# Crystals of the CsCl type: calculated Drude plasma energy, mean nearest-neighbour distance and product of resistivity and mean free path

The Drude plasma energy, mean nearest-neighbour distance and product of resistivity and mean free path in this table belong to 6 crystals of the CsCl type and result from calculations with WC in SIESTA.

```json
[
  {"crystal": "MgAu", "Drude plasma energy (eV)": 8.88, "mean nearest-neighbour distance (Å)": 2.83, "resistivity × mean free path (×10⁻¹⁶ Ω m²)": 8.8},
  {"crystal": "MgTl", "Drude plasma energy (eV)": 8.83, "mean nearest-neighbour distance (Å)": 3.16, "resistivity × mean free path (×10⁻¹⁶ Ω m²)": 8.9},
  {"crystal": "MgAg", "Drude plasma energy (eV)": 8.56, "mean nearest-neighbour distance (Å)": 2.85, "resistivity × mean free path (×10⁻¹⁶ Ω m²)": 9.1},
  {"crystal": "LuMg", "Drude plasma energy (eV)": 4.60, "mean nearest-neighbour distance (Å)": 3.18, "resistivity × mean free path (×10⁻¹⁶ Ω m²)": 10.2},
  {"crystal": "YMg", "Drude plasma energy (eV)": 3.68, "mean nearest-neighbour distance (Å)": 3.26, "resistivity × mean free path (×10⁻¹⁶ Ω m²)": 11.6},
  {"crystal": "SrTl", "Drude plasma energy (eV)": 5.51, "mean nearest-neighbour distance (Å)": 3.50, "resistivity × mean free path (×10⁻¹⁶ Ω m²)": 13.9}
]
```

You can see a tendency for the product of resistivity and mean free path to be larger where the mean nearest-neighbour distance is larger. Compare MgTl and MgAg: the mean nearest-neighbour distance is 3.16 Å for MgTl and 2.85 Å for MgAg, while the product of resistivity and mean free path is 8.9 ×10⁻¹⁶ Ω m² and 9.1 ×10⁻¹⁶ Ω m². So MgTl has the larger mean nearest-neighbour distance but a smaller product of resistivity and mean free path.